### Computed substitution energy and maximum gap near the Fermi level of point defects in crystals that contain barium

The table lists substitution energy and maximum gap near the Fermi level for 15 point defects in crystals that contain barium. All values were calculated with r2SCAN in the unnamed code.

| crystal | crystal structure | defect | substitution energy (eV) | max. gap near the Fermi level (eV) |
|---|---|---|---|---|
| Ba2LaTaO6 | R-3 | Mo-doped, cell of 40 atoms | 4.1 | 2.373 |
| BaCd2P2 | P-3m1 | S-doped, cell of 30 atoms | -0.4 | 0.963 |
| Ba2ZrTiO6 | Amm2 | Ga-doped, cell of 40 atoms | 6.4 | 3.358 |
| BaY2O4 | spinel | Ca-doped, cell of 56 atoms | -0.5 | 3.960 |
| BaAl2Se2S2 | Cccm | O-doped, cell of 28 atoms | -2.0 | 3.754 |
| Ba2MgAs2 | Cmc2_1 | Sr-doped, cell of 30 atoms | -0.1 | 1.230 |
| BaNiO2 | Cmcm | Fe-doped, cell of 32 atoms | 0.0 | 0.364 |
| Ba3ZnN2O | P4/mmm | As-doped, cell of 28 atoms | -0.2 | 0.988 |
| Ba2MgP2 | Ibam | O-doped, cell of 30 atoms | -1.1 | 1.007 |
| Ba2ZnAsN | P2_1/m | In-doped, cell of 40 atoms | 0.9 | 0.700 |
| BaSb2O6 | P-31m | Y-doped, cell of 54 atoms | 1.1 | 3.513 |
| BaWO4 | I4_1/a | Rb-doped, cell of 24 atoms | 5.9 | 5.126 |
| Ba2TiSnO6 | Fm-3m | Fe-doped, cell of 40 atoms | 6.8 | 1.447 |
| BaScCuSe3 | Cmcm | I-doped, cell of 36 atoms | 1.7 | 1.014 |
| BaIn2O4 | P2_1/m | Tl-doped, cell of 28 atoms | 2.6 | 2.358 |

Across these crystals, knowing the substitution energy says little about the maximum gap near the Fermi level. The highest substitution energy in the table belongs to Fe-doped Ba2TiSnO6, at 6.8 eV, and the lowest to O-doped BaAl2Se2S2, at -2.0 eV. The 9 crystals that contain oxygen have a mean substitution energy of 2.9 eV, the others one of -0.2 eV. Defect energies here are for neutral defects, with atoms exchanged with the pure elements.